## Calculated maximum zone-centre phonon frequency without LO shift, Debye temperature and longitudinal speed of sound of crystals of three elements

The following table holds calculated maximum zone-centre phonon frequency without LO shift, Debye temperature and longitudinal speed of sound for 10 crystals of three elements. We run all calculations with SevenNet-l3i5 in SevenNet 0.13.0.

```
crystal,"max. phonon at Γ, no LO shift (cm⁻¹)",elastic Debye temperature (K),longitudinal speed of sound (km/s)
TaCrC2 (R-3m),617,543,6.7
TiAl6W (P4/mmm),351,350,5.8
Si5Ge6Sn (C2),348,332,5.3
MgScCu2 (Heusler),249,330,5.2
ZnSnO3 (C2/m),648,327,4.6
AgIrRu2 (C2/m),201,249,4.5
Ta3NbIr4 (I4/mmm),169,245,4.4
CeIr3B (Pm-3m),342,211,4.0
SrZnPt (Ima2),152,167,3.1
Na3AsSe3 (R3c),228,151,2.7
```

As a rule, where the maximum zone-centre phonon frequency without LO shift is higher, the longitudinal speed of sound is higher too. One departure is seen for ZnSnO3, whose maximum zone-centre phonon frequency without LO shift of 648 cm⁻¹ is higher than the 351 cm⁻¹ of TiAl6W, while its longitudinal speed of sound of 4.6 km/s is lower than the 5.8 km/s of TiAl6W. ZnSnO3 shows the highest maximum zone-centre phonon frequency without LO shift in the table, at 648 cm⁻¹, while SrZnPt has the lowest, at 152 cm⁻¹.